Calculated density of states near the Fermi level and change in volume per atom of palladium-doped crystals that contain cobalt

For 7 palladium-doped crystals that contain cobalt I calculated the density of states near the Fermi level and change in volume per atom with PBEsol, running the calculations in VASP. The table lists the results.

| crystal | crystal structure | defect | DOS within 0.4 eV of the Fermi level (states/eV per atom) | change in volume (%) |
|---|---|---|---|---|
| Al4Co2NiIr | P4/mmm | Pd-doped, cell of 32 atoms | 0.4 | 1.3 |
| TiCo2Sn | Heusler | Pd-doped, cell of 32 atoms | 0.6 | 1.3 |
| Al2CoNi | P2/m | Pd-doped, cell of 32 atoms | 0.7 | 1.3 |
| TaCo2Ru | P4/mmm | Pd-doped, cell of 32 atoms | 1.0 | 0.2 |
| Al4CoNiRu2 | R-3m | Pd-doped, cell of 32 atoms | 0.3 | 0.5 |
| CoNiSi4 | Pmmn | Pd-doped, cell of 24 atoms | 0.2 | 3.1 |
| Co | fcc | Pd-doped, cell of 27 atoms | 1.1 | 1.7 |

In this table Pd-doped Co reaches the highest density of states near the Fermi level, 1.1 states/eV per atom, while Pd-doped CoNiSi4 has the lowest density of states near the Fermi level, 0.2 states/eV per atom. The density of states near the Fermi level and the change in volume per atom appear unrelated in this set of crystals. Averaged over the 4 crystals that contain nickel, the density of states near the Fermi level is 0.4 states/eV per atom. For the rest it is 0.9 states/eV per atom.